In the following table, 11 crystals that contain gold are compared by their Grüneisen parameter, mean nearest-neighbour distance, density and entropy at 298 K. These values come from calculations with PET-OMAD-S in UPET.

| crystal | structure | Grüneisen parameter at 300 K | mean nearest-neighbour distance (Å) | density (g/cm³) | entropy at 298 K (J/(K·mol of atoms)) |
|---|---|---|---|---|---|
| InAuO2 | P6_3/mmc | 0.89 | 2.07 | 9.748 | 27 |
| Al2Au | antifluorite | 1.68 | 2.60 | 7.698 | 30 |
| SrAu2Si2 | I4/mmm | 2.28 | 2.64 | 9.220 | 38 |
| CuAu | P4/mmm | 2.77 | 2.68 | 15.249 | 41 |
| Sc3AuRh2 | P-3m1 | 2.12 | 2.76 | 8.736 | 38 |
| ScAuSn | half-Heusler | 1.77 | 2.78 | 9.074 | 37 |
| Ta3Au | Fm-3m | 2.22 | 2.82 | 17.754 | 42 |
| Sc3Au2Pt | P-3m1 | 2.41 | 2.84 | 10.949 | 45 |
| ScAu4 | I4/m | 2.89 | 2.85 | 16.108 | 43 |
| SrAuSb | P6_3/mmc | 1.14 | 2.95 | 8.260 | 48 |
| LuAu | CsCl type | 2.24 | 3.02 | 14.546 | 55 |

Of the crystals in the table, LuAu has the highest entropy at 298 K, at 55 J/(K·mol of atoms), and InAuO2 has the lowest entropy at 298 K, at 27 J/(K·mol of atoms). On the whole, the entropy at 298 K tends to be higher where the mean nearest-neighbour distance is larger. ScAuSn and CuAu go against this tendency. ScAuSn has the larger mean nearest-neighbour distance of the two (2.78 Å against 2.68 Å), but its entropy at 298 K (37 J/(K·mol of atoms)) is lower than that of CuAu (41 J/(K·mol of atoms)).